Computed density, Fermi velocity, mean nearest-neighbour distance and density of states near the Fermi level of elemental crystals

For 14 elemental crystals, the density, Fermi velocity, mean nearest-neighbour distance and density of states near the Fermi level given below were computed with VASP 6.6.1 at the PBE level.

| crystal | structure | density (g/cm³) | mean Fermi velocity (×10⁵ m/s) | mean nearest-neighbour distance (Å) | DOS within 0.2 eV of the Fermi level (states/eV per atom) |
|---|---|---|---|---|---|
| Tm | hcp | 8.192 | 0.48 | 3.638 | 7.610 |
| Mo | fcc | 9.922 | 5.32 | 2.832 | 1.301 |
| Mg | bcc | 1.770 | 11.39 | 3.097 | 0.429 |
| Ga | I4/mmm | 6.130 | 15.60 | 2.982 | 0.403 |
| Bi | P4/nmm | 9.867 | 12.92 | 3.267 | 0.603 |
| S | Pbam | 1.996 | 8.36 | 1.987 | 0.453 |
| Cu | bcc | 8.765 | 10.79 | 2.501 | 0.315 |
| Na | C2/m | 1.050 | 10.06 | 3.680 | 0.470 |
| Au | C2/m | 18.049 | 13.73 | 2.857 | 0.286 |
| Nd | bcc | 7.525 | 1.31 | 3.458 | 6.426 |
| Co | P6_3/mmc | 9.034 | 3.20 | 2.479 | 0.934 |
| Sn | fcc | 7.039 | 14.55 | 3.409 | 0.547 |
| Sm | hcp | 6.466 | 0.69 | 3.771 | 7.018 |
| Ti | I4/mmm | 4.635 | 3.04 | 2.827 | 2.030 |

- The data indicate an inverse tendency: where the Fermi velocity is higher, the density of states near the Fermi level is mostly lower.
- This tendency is not without exceptions. Although Sn has the higher Fermi velocity (14.55 ×10⁵ m/s against 10.79 ×10⁵ m/s for Cu), its density of states near the Fermi level of 0.547 states/eV per atom is higher than that of Cu, 0.315 states/eV per atom.
- Another deviation is found for Bi relative to S. Despite a higher Fermi velocity (12.92 ×10⁵ m/s versus 8.36 ×10⁵ m/s), Bi has a density of states near the Fermi level of 0.603 states/eV per atom, which is higher than the 0.453 states/eV per atom obtained for S.
- Among the crystals considered, Tm has the highest density of states near the Fermi level (7.610 states/eV per atom), while Au has the lowest (0.286 states/eV per atom).